### Maximum shift of a host atom, maximum gap near the Fermi level and outward shift of the neighbours of point defects in crystals that contain mercury

For each of 12 point defects in crystals that contain mercury, maximum shift of a host atom, maximum gap near the Fermi level and outward shift of the neighbours are given. These were obtained with r2SCAN, run in the unnamed code.

| crystal | crystal structure | defect | max. shift of a host atom (Å) | max. gap near the Fermi level (eV) | mean outward shift of neighbours (Å) |
|---|---|---|---|---|---|
| Zn3CdHg3Te7 | R3m | Hg-on-Zn antisite (site 3 of 3), cell of 42 atoms | 0.15 | 0.30 | 0.150 |
| GaCuHg2Te4 | I-4 | Te vacancy, cell of 31 atoms | 1.71 | 0.39 | -0.097 |
| Cd3Hg3Te5S | Cm | Te-on-Hg antisite (site 1 of 3), cell of 36 atoms | 0.59 | 0.43 | 0.152 |
| Zn2Hg3Te4Se | R3m | Se-on-Hg antisite (site 2 of 3), cell of 30 atoms | 0.89 | 0.45 | 0.025 |
| GaCuHg2Se4 | I-42m | Se vacancy, cell of 31 atoms | 0.85 | 0.49 | -0.171 |
| Cd4Hg2Se5S | Cm | Cd vacancy (site 1 of 4), cell of 35 atoms | 0.27 | 0.66 | -0.216 |
| Zn3Hg2Se5 | Imm2 | Hg-on-Se antisite (site 2 of 3), cell of 30 atoms | 0.76 | 0.76 | 0.039 |
| Cd3HgTe2SeS | Cm | Hg vacancy, cell of 31 atoms | 0.42 | 0.76 | -0.218 |
| ZnHg2TeS2 | Imm2 | Hg-on-Te antisite, cell of 30 atoms | 0.27 | 0.81 | 0.099 |
| ZnCd5Hg2Se8 | Cm | Cd vacancy (site 2 of 5), cell of 31 atoms | 0.22 | 0.82 | -0.189 |
| Zn2CdHgS4 | Cm | S vacancy (next to 3 Cd and 1 Zn), +1% biaxial strain in the (10-10) plane, cell of 31 atoms | 0.50 | 1.47 | -0.249 |
| MgIn4HgS8 | F-43m | S vacancy (next to 1 Hg and 3 In), cell of 27 atoms | 1.53 | 1.85 | -0.273 |

The maximum gap near the Fermi level ranges from 0.30 eV for the Hg-on-Zn antisite in Zn3CdHg3Te7 to 1.85 eV for the S vacancy in MgIn4HgS8. A larger maximum gap near the Fermi level mostly goes with a smaller outward shift of the neighbours here. Against this trend, the outward shift of the neighbours of the Hg-on-Te antisite in ZnHg2TeS2 (0.099 Å) is larger than that of the Se vacancy in GaCuHg2Se4 (-0.171 Å), even though the maximum gap near the Fermi level of the Hg-on-Te antisite in ZnHg2TeS2 (0.81 eV) is larger than that of the Se vacancy in GaCuHg2Se4 (0.49 eV).